The following table gives calculated values for 7 crystals of space group P3m1 that contain nitrogen: the lattice parameter a, density and formation energy, obtained with RPBE in SIESTA. The mean atomic mass is simply worked out from the formula, not obtained from the calculations.

<table>
<tr><th>crystal</th><th>a (Å)</th><th>density (g/cm³)</th><th>mean atomic mass (u)</th><th>formation energy (eV/atom)</th></tr>
<tr><td>MgSiN2</td><td>3.136</td><td>2.9</td><td>20.1</td><td>-0.7642</td></tr>
<tr><td>MgGeN2</td><td>3.298</td><td>4.0</td><td>31.2</td><td>-0.3131</td></tr>
<tr><td>TiCrN</td><td>2.937</td><td>5.6</td><td>38.0</td><td>-0.8674</td></tr>
<tr><td>ZnGeN2</td><td>3.262</td><td>5.5</td><td>41.5</td><td>0.0190</td></tr>
<tr><td>MgSnN2</td><td>3.506</td><td>4.7</td><td>42.8</td><td>-0.1927</td></tr>
<tr><td>CdGeN2</td><td>3.406</td><td>6.0</td><td>53.3</td><td>0.3562</td></tr>
<tr><td>HfTiWN3</td><td>3.111</td><td>11.7</td><td>75.4</td><td>-1.1211</td></tr>
</table>

The lattice parameter a mostly follows the formation energy: crystals with a higher formation energy generally show a larger lattice parameter a. The trend does not hold for TiCrN and HfTiWN3. Although TiCrN has the higher formation energy, -0.8674 eV/atom compared with -1.1211 eV/atom, its lattice parameter a of 2.937 Å is smaller than that of HfTiWN3, 3.111 Å.

Along the series MgSiN2 -0.7642 eV/atom, MgGeN2 -0.3131 eV/atom, MgSnN2 -0.1927 eV/atom, where one element moves down its group, the formation energy rises at each step. If we take only the 3 crystals that contain germanium, the mean formation energy is 0.0207 eV/atom. The crystals outside this group give a mean of -0.7363 eV/atom.